Computed outward shift of the neighbours and maximum atomic spin moment for point defects in crystals that contain manganese

The outward shift of the neighbours and maximum atomic spin moment of 8 point defects in crystals that contain manganese fill the table below. None of these numbers is measured. Quantum ESPRESSO computes them all with PBEsol.

```
crystal	crystal structure	defect	mean outward shift of neighbours (Å)	max. spin moment of an atom (μB)
MnGaCo2	Heusler	Co-on-Ga antisite, cell of 32 atoms	-0.06	2.657
MnIrSb	half-Heusler	Ir vacancy, cell of 23 atoms	-0.14	3.521
Mn3Zn2O8	P6_3mc	O vacancy (next to 3 Mn), cell of 25 atoms	0.00	2.379
MnPtSb	half-Heusler	Pt-on-Sb antisite, cell of 24 atoms	0.05	3.797
MnO	R-3m	Mn vacancy, −3.6% biaxial strain in the (0001) plane, cell of 27 atoms	0.22	3.883
BaMnO3	P6_3/mmc	Ba vacancy (site 2 of 2), cell of 39 atoms	0.02	2.275
MnS	R-3m	S vacancy, cell of 27 atoms	-0.24	3.928
Mn3Fe5	Im-3m	Fe vacancy (next to 8 Fe), cell of 31 atoms	-0.06	2.040
```

No crystal here has an outward shift of the neighbours above that of the Mn vacancy in MnO, 0.22 Å, and none falls below that of the S vacancy in MnS, -0.24 Å. The outward shifts of the neighbours scatter without a clear trend when we order the crystals by maximum atomic spin moment.

The Mn vacancy in MnO and the S vacancy in MnS have nearly the same maximum atomic spin moment, 3.883 μB and 3.928 μB, but clearly different outward shifts of the neighbours, 0.22 Å and -0.24 Å. On average, the outward shift of the neighbours comes to 0.08 Å for the 3 crystals that contain oxygen and to -0.09 Å for the rest.